Summary of degree of spin polarisation near the Fermi level, density of states near the Fermi level and net spin moment per atom across crystals of three elements

The table lists degree of spin polarisation near the Fermi level, density of states near the Fermi level and net spin moment per atom for 8 crystals of three elements, calculated with r2SCAN in VASP 6.6.1.

| crystal | structure | degree of spin polarisation (%) | DOS within 0.2 eV of the Fermi level (states/eV per atom) | net moment per atom (μB) |
|---|---|---|---|---|
| TiSiN | I4_1md | 28.92 | 0.271 | 0.3 |
| FePbO2 | Cmcm | 22.49 | 0.309 | 0.7 |
| Fe3CoB4 | Pm | 28.54 | 0.578 | 0.7 |
| Fe2Co2Ni | R3m | 66.29 | 0.774 | 2.0 |
| ZrFeCo | Imma | 15.78 | 0.801 | 0.9 |
| AlFe6Si | R-3m | 55.18 | 0.852 | 1.7 |
| NbCoCu | Imma | 0.03 | 0.929 | 0.7 |
| CoMoSi | half-Heusler | 85.57 | 1.023 | 0.3 |

Knowing the degree of spin polarisation near the Fermi level of a crystal here says little about its density of states near the Fermi level. TiSiN (degree of spin polarisation near the Fermi level 28.92 %, density of states near the Fermi level 0.271 states/eV per atom) and Fe3CoB4 (degree of spin polarisation near the Fermi level 28.54 %, density of states near the Fermi level 0.578 states/eV per atom) match in degree of spin polarisation near the Fermi level but not in density of states near the Fermi level.